### Calculated band gaps across crystals that contain scandium

For 8 crystals that contain scandium, we calculated band gaps with PBE0 as implemented in VASP, and the results are collected below. For the structures, we relied on a prior relaxation with PBEsol. The formula alone gives the mean atomic mass, so that column does not depend on the calculations.

| crystal | mean atomic mass (u) | band gap (eV) |
|---|---|---|
| ScGa2InO6 (P-3m1) | 39.52 | 4.540 |
| ScBiTeO2 (I4mm) | 82.71 | 1.846 |
| Sc2AlInO6 (Cm) | 32.77 | 5.300 |
| ScTa2AlO8 (P2) | 46.82 | 5.952 |
| La3ScO6 (R3) | 55.77 | 5.798 |
| LaScAl2O6 (Imm2) | 33.38 | 6.248 |
| YSc3AlN5 (Cm) | 32.08 | 1.981 |
| ScAlBi2O6 (I4/m) | 58.59 | 2.789 |

For these crystals, the mean atomic mass does not follow the band gap in any consistent way. Of all entries, LaScAl2O6 has the largest band gap, at 6.248 eV, and ScBiTeO2 the smallest, at 1.846 eV.